Bulk modulus and Young's modulus for crystals of space group Cm that contain phosphorus

MACE calculations with MACE-MPA-0 give the bulk modulus and Young's modulus listed here for 13 crystals of space group Cm that contain phosphorus.

```
crystal        bulk modulus (GPa)  Young's modulus (GPa)
In5Sb2As2P                  47.39                   50.4
Ga5Sb2As2P                  56.68                   77.0
Al4In2As5P                  70.57                   79.2
Al5Sb2As2P                  68.35                   81.7
Ga3In3AsP5                  66.23                   81.9
AlGa3In2As3P3               69.04                   85.5
Al3SbAsP                    74.17                   89.4
Al5GaAs5P                   83.17                   95.6
AlGa5P4N2                   76.64                   98.2
Al5InAs2P4                  87.04                  101.0
Al2Ga2InAsP4                82.73                  102.9
AlGa4BP6                    81.72                  105.3
B3AsPN                     195.66                  248.7
```

Where the Young's modulus is higher, the bulk modulus is usually higher too. The trend fails for Ga3In3AsP5 against Al4In2As5P. Young's modulus: 81.9 GPa and 79.2 GPa. Bulk modulus: 66.23 GPa and 70.57 GPa. So Ga3In3AsP5 has the higher Young's modulus, yet its bulk modulus is lower. The Young's modulus is highest for B3AsPN, at 248.7 GPa, and lowest for In5Sb2As2P, at 50.4 GPa. These results say nothing about whether every listed crystal can be made, and some have never existed outside of paper.